# Calculated mean nearest-neighbour distance and density across crystals that contain germanium

For 21 crystals that contain germanium, we calculated mean nearest-neighbour distance and density with LDA as implemented in VASP 6.6.1, and the results are collected below. The formula alone gives the mean atomic mass, so that column does not depend on the calculations.

<table>
<tr><th>crystal</th><th>structure</th><th>mean nearest-neighbour distance (Å)</th><th>mean atomic mass (u)</th><th>density (g/cm³)</th></tr>
<tr><td>Ir3Ge</td><td>I4/mcm</td><td>2.512</td><td>162.32</td><td>19.2</td></tr>
<tr><td>Lu2Au2GeSn</td><td>P3m1</td><td>2.741</td><td>155.87</td><td>12.8</td></tr>
<tr><td>LaIrGe3</td><td>I4mm</td><td>2.570</td><td>109.80</td><td>9.4</td></tr>
<tr><td>HfGeO4</td><td>Cmmm</td><td>1.922</td><td>52.52</td><td>8.2</td></tr>
<tr><td>TiCo6Si2Ge4</td><td>P-6m2</td><td>2.367</td><td>57.55</td><td>8.1</td></tr>
<tr><td>Ge2BiSbTe5</td><td>Cm</td><td>2.860</td><td>123.78</td><td>6.8</td></tr>
<tr><td>GePbSe3</td><td>Cm</td><td>2.549</td><td>103.35</td><td>6.5</td></tr>
<tr><td>GeSnO3</td><td>cubic perovskite</td><td>2.159</td><td>47.87</td><td>6.3</td></tr>
<tr><td>HfSi4GeN8</td><td>R3m</td><td>1.852</td><td>33.97</td><td>6.1</td></tr>
<tr><td>MgZnGe2O6</td><td>R3</td><td>1.887</td><td>33.09</td><td>5.7</td></tr>
<tr><td>Ti2SiGe</td><td>Cmmm</td><td>2.580</td><td>49.11</td><td>5.6</td></tr>
<tr><td>Mg2GeSnO6</td><td>R3</td><td>1.941</td><td>33.59</td><td>5.5</td></tr>
<tr><td>Ge5Sn2S7</td><td>C2/m</td><td>2.609</td><td>58.93</td><td>4.9</td></tr>
<tr><td>GeSb2S4</td><td>I-4m2</td><td>2.662</td><td>63.48</td><td>4.8</td></tr>
<tr><td>Ga2Ge2S5</td><td>P-3m1</td><td>2.481</td><td>49.45</td><td>4.5</td></tr>
<tr><td>SiGe2</td><td>P3m1</td><td>2.400</td><td>57.78</td><td>4.4</td></tr>
<tr><td>Si3Ge3N8</td><td>Pm</td><td>1.761</td><td>29.59</td><td>4.4</td></tr>
<tr><td>Si3Ge5</td><td>Cm</td><td>2.383</td><td>55.93</td><td>4.3</td></tr>
<tr><td>Si3GeC2</td><td>Cmc2_1</td><td>1.981</td><td>30.15</td><td>3.8</td></tr>
<tr><td>NaAlGe</td><td>half-Heusler</td><td>2.705</td><td>40.87</td><td>3.3</td></tr>
<tr><td>Si3GeO8</td><td>C2</td><td>1.626</td><td>23.74</td><td>2.8</td></tr>
</table>

The mean atomic mass and the mean nearest-neighbour distance tend to go up together: where the mean atomic mass is higher, the mean nearest-neighbour distance is mostly larger as well. Look at SiGe2 and NaAlGe to see that the rule is not strict: SiGe2 has a higher mean atomic mass (57.78 u against 40.87 u), but a smaller mean nearest-neighbour distance (2.400 Å against 2.705 Å). Looking at the mean nearest-neighbour distance, Ge2BiSbTe5 sits at the top with 2.860 Å, while Si3GeO8 is at the bottom with 1.626 Å.

LDA usually gives volumes slightly smaller than measured, and so densities slightly too high.